For each of 7 films that contain fluorine, the electron affinity, surface energy and band gap were calculated using PBEsol+D3(BJ) as implemented in SIESTA 5.4.2, and the results are collected in the following table.

```
crystal	crystal structure	film	electron affinity (eV)	surface energy (J/m²)	band gap (eV)
KSbF6(001)	Fm-3m	13.6 Å	4.5	0.15	4.737
ZnHgF4(100)	Cmmm	3.5 Å	5.7	0.75	0.926
LaOF(0001)	R-3m	6.7 Å	0.9	1.29	4.704
LaAgF4(11-20)	R-3m	8.3 Å	2.4	0.76	2.618
RbLaF4(11-20)	R-3m	6.2 Å	0.7	0.68	5.979
LuOF(0001)	R-3m	18.6 Å	1.8	1.58	4.673
SrF2(111)	fluorite	13.3 Å	0.6	0.70	6.820
```

Crystals with a larger band gap generally have a smaller electron affinity, although the trend is not without exceptions. A comparison of KSbF6(001) and LuOF(0001) runs against this tendency. KSbF6(001) has the larger band gap of the two (4.737 eV against 4.673 eV), while its electron affinity (4.5 eV) is larger than that of LuOF(0001) (1.8 eV). Averaged over the 3 crystals that contain lanthanum, the electron affinity is 1.3 eV. For the other crystals the average is 3.1 eV.